Minimum optical phonon frequency and Poisson's ratio for a set of crystals of space group P4/mmm

I calculated minimum optical phonon frequency and Poisson's ratio for 14 crystals of space group P4/mmm with MACE-MPA-0, using MACE 0.3.16. The results are collected in the table below.

\begin{tabular}{lrr}
\hline
crystal & min. optical phonon at Γ (cm⁻¹) & Poisson's ratio \\
\hline
EuZrSO2 & -166 & 0.2654 \\
CoRu7 & 116 & 0.2406 \\
NiCu2Ag & 116 & 0.3345 \\
Mg2ZnGeO4 & -330 & 0.3359 \\
NbAl2Ru3 & 106 & 0.2702 \\
Al2Co9Ge & 96 & 0.3550 \\
NbCoRu2 & 88 & 0.3356 \\
Ge3PbTeSe3 & -120 & 0.2729 \\
BaNb2PbO6 & 12 & 0.3480 \\
Co2AuSn & 70 & 0.3458 \\
Ti5Al6Rh & 66 & 0.2687 \\
CsKNb2O6 & -295 & 0.2379 \\
TiMoN2 & -162 & 0.3701 \\
CaTiAl2O6 & -321 & 0.2455 \\
\hline
\end{tabular}

Of all the crystals, TiMoN2 has the highest Poisson's ratio, at 0.3701, and CsKNb2O6 has the lowest, at 0.2379. Within this set, the Poisson's ratio does not follow the minimum optical phonon frequency in any recognizable manner.

In the phonon table, I list imaginary frequencies as negative numbers. Wherever one appears, the structure is not stable in this form.